For 16 crystals of space group P6_3/mmc, the maximum atomic spin moment and mean nearest-neighbour distance given below were calculated at the PBE level using Quantum ESPRESSO 7.5.

```json
[
  {"crystal": "InFeO3", "max. spin moment of an atom (μB)": 3.5, "mean nearest-neighbour distance (Å)": 2.027},
  {"crystal": "MnAgO2", "max. spin moment of an atom (μB)": 3.3, "mean nearest-neighbour distance (Å)": 2.055},
  {"crystal": "YMnO3", "max. spin moment of an atom (μB)": 3.2, "mean nearest-neighbour distance (Å)": 1.999},
  {"crystal": "MnAlNi", "max. spin moment of an atom (μB)": 3.0, "mean nearest-neighbour distance (Å)": 2.448},
  {"crystal": "BaMnO3", "max. spin moment of an atom (μB)": 2.5, "mean nearest-neighbour distance (Å)": 2.110},
  {"crystal": "SrMnO3", "max. spin moment of an atom (μB)": 2.4, "mean nearest-neighbour distance (Å)": 2.079},
  {"crystal": "RbVCl3", "max. spin moment of an atom (μB)": 2.4, "mean nearest-neighbour distance (Å)": 2.707},
  {"crystal": "CrSi", "max. spin moment of an atom (μB)": 1.8, "mean nearest-neighbour distance (Å)": 2.330},
  {"crystal": "Zr2Fe3Ge", "max. spin moment of an atom (μB)": 1.8, "mean nearest-neighbour distance (Å)": 2.606},
  {"crystal": "LaCrGe3", "max. spin moment of an atom (μB)": 1.6, "mean nearest-neighbour distance (Å)": 2.637},
  {"crystal": "NbFe2", "max. spin moment of an atom (μB)": 1.5, "mean nearest-neighbour distance (Å)": 2.528},
  {"crystal": "K3Mo2Cl9", "max. spin moment of an atom (μB)": 1.3, "mean nearest-neighbour distance (Å)": 2.632},
  {"crystal": "NbCo2", "max. spin moment of an atom (μB)": 1.1, "mean nearest-neighbour distance (Å)": 2.501},
  {"crystal": "BaVS3", "max. spin moment of an atom (μB)": 0.8, "mean nearest-neighbour distance (Å)": 2.575},
  {"crystal": "TiCuBi", "max. spin moment of an atom (μB)": 0.7, "mean nearest-neighbour distance (Å)": 2.786},
  {"crystal": "VPbSe3", "max. spin moment of an atom (μB)": 0.7, "mean nearest-neighbour distance (Å)": 2.683}
]
```

Mean nearest-neighbour distance and maximum atomic spin moment broadly run against each other in this set, with a larger mean nearest-neighbour distance usually matched by a smaller maximum atomic spin moment. The tendency does not hold for RbVCl3 and NbCo2. Although RbVCl3 has a larger mean nearest-neighbour distance (2.707 Å, against 2.501 Å for NbCo2), its maximum atomic spin moment of 2.4 μB is larger than the 1.1 μB of NbCo2. The 5 crystals that contain oxygen have a mean maximum atomic spin moment of 3.0 μB, compared with 1.5 μB for the rest.